Take 15 crystals that contain germanium. Their density and volume per atom were worked out with rev-vdW-DF2 in VASP 6.6.1, and that is what the table shows. Keep in mind that the mean atomic mass is fixed by the formula and isn't calculated.

```
crystal             mean atomic mass (u)  density (g/cm³)  volume per atom (Å³)
Ge2Pb5C5 (P3m1)                   103.44             9.08                18.907
Ge2Sn3Pb3C4 (P3m1)                 97.59             7.46                21.732
Si3GePb2C4 (R3m)                   61.93             6.65                15.455
Ga2GeSb2Te7 (P3m1)                112.40             6.37                29.306
Ge2Sn3C9 (R3m)                     43.53             6.03                11.986
GeSnO2 (P4/nmm)                    55.83             5.78                16.037
SiGe4Sn3 (P-43m)                   84.34             5.08                27.552
Ge2SeS (R-3m)                      64.07             5.05                21.080
GeSnSe2S2 (P3m1)                   68.90             4.98                22.956
GeSnI2Br2 (R3m)                   100.82             4.82                34.748
MgGeO2 (Cm)                        32.23             4.41                12.143
PdGeS3 (C2/m)                      55.05             4.26                21.436
Si3Ge2C5 (R3m)                     28.96             4.00                12.015
GeS2 (CdI2 type)                   45.58             3.83                19.753
SiGe (Pmm2)                        50.36             3.81                21.927
```

Looking across the table, a higher mean atomic mass tends to come with a larger volume per atom. Compare Ge2Pb5C5 with SiGe. The mean atomic mass is higher for Ge2Pb5C5 (103.44 u against 50.36 u), but the volume per atom of Ge2Pb5C5 is smaller (18.907 Å³ against 21.927 Å³). GeSnI2Br2 comes out with the largest volume per atom in the table, 34.748 Å³, while Ge2Sn3C9 has the smallest, 11.986 Å³. If you split the table, the 5 crystals that contain carbon come to a mean volume per atom of 16.019 Å³, and the rest to 22.694 Å³.